For 9 point defects in crystals that contain niobium, the outward shift of the neighbours, defect formation energy and maximum shift of a host atom listed here were calculated with PET-OMat-S, using UPET.

| crystal | crystal structure | defect | mean outward shift of neighbours (Å) | defect formation energy (eV) | max. shift of a host atom (Å) |
|---|---|---|---|---|---|
| TaNb2C3 | Immm | Ta-on-Nb antisite, cell of 30 atoms | -0.02 | -0.3 | 0.026 |
| NbP | I4_1md | P vacancy, cell of 35 atoms | 0.02 | 2.0 | 0.049 |
| HfNbCN | R3m | C-on-N antisite, cell of 28 atoms | -0.03 | 1.3 | 0.049 |
| Ta2Nb2AsP3 | Cm | P vacancy (site 3 of 3), cell of 23 atoms | 0.01 | 4.4 | 0.067 |
| HfTi2NbN4 | P3m1 | Nb vacancy, cell of 31 atoms | 0.06 | 3.0 | 0.097 |
| Ti2TaNbSi8 | Cm | Si vacancy (site 3 of 6), cell of 23 atoms | -0.02 | 0.9 | 0.126 |
| K2NbSbO6 | Pmm2 | Sb vacancy, cell of 39 atoms | 0.13 | 10.6 | 0.146 |
| NbS2 | – | S-on-Nb antisite, sheet, cell of 36 atoms | 0.13 | 1.4 | 0.248 |
| NbSiC2 | P3m1 | Nb vacancy (site 2 of 2), cell of 31 atoms | 0.10 | 3.4 | 0.261 |

- Across the table, the maximum shift of a host atom is largest for the Nb vacancy in NbSiC2 (0.261 Å) and smallest for the Ta-on-Nb antisite in TaNb2C3 (0.026 Å).
- Crystals with a larger outward shift of the neighbours mostly have a larger maximum shift of a host atom as well.
- For the P vacancy in NbP, the outward shift of the neighbours of 0.02 Å exceeds the -0.02 Å of the Si vacancy in Ti2TaNbSi8, yet its maximum shift of a host atom is smaller, 0.049 Å against 0.126 Å, contrary to the trend.

Only neutral defects are treated, and their energies are for atoms exchanged with the pure elements.